For this table I ran VASP with PBEsol on 9 crystals of space group R3m and took their Poisson's ratio, elastic constant C44 and electronic permittivity from the output. I added the mean atomic mass for comparison, but it comes straight from the formula rather than from the calculations.

| crystal | Poisson's ratio | C44 (GPa) | mean atomic mass (u) | electronic relative permittivity |
|---|---|---|---|---|
| MgZnTe2 | 0.33 | 13 | 86 | 7.233 |
| Zn2SeS | 0.31 | 27 | 60 | 6.725 |
| SrAsH | 0.25 | 30 | 55 | 8.087 |
| AlCdPS | 0.32 | 26 | 51 | 7.226 |
| Al5As4P | 0.27 | 36 | 47 | 9.289 |
| Al4As3P | 0.27 | 36 | 45 | 9.214 |
| SrPH | 0.25 | 33 | 40 | 7.180 |
| YAlO3 | 0.31 | 114 | 33 | 3.856 |
| MgZnO2 | 0.35 | 36 | 30 | 3.867 |

The spread in elastic constant C44 is set by YAlO3, at 114 GPa, and MgZnTe2, at 13 GPa. As far as I can see, elastic constant C44 tends to drop as mean atomic mass rises in this set. I'd point out Al5As4P and SrPH as a counterexample. Al5As4P has a mean atomic mass of 47 u and SrPH one of 40 u, while their elastic constants C44 are 36 GPa and 33 GPa, so the elastic constant C44 of Al5As4P is higher.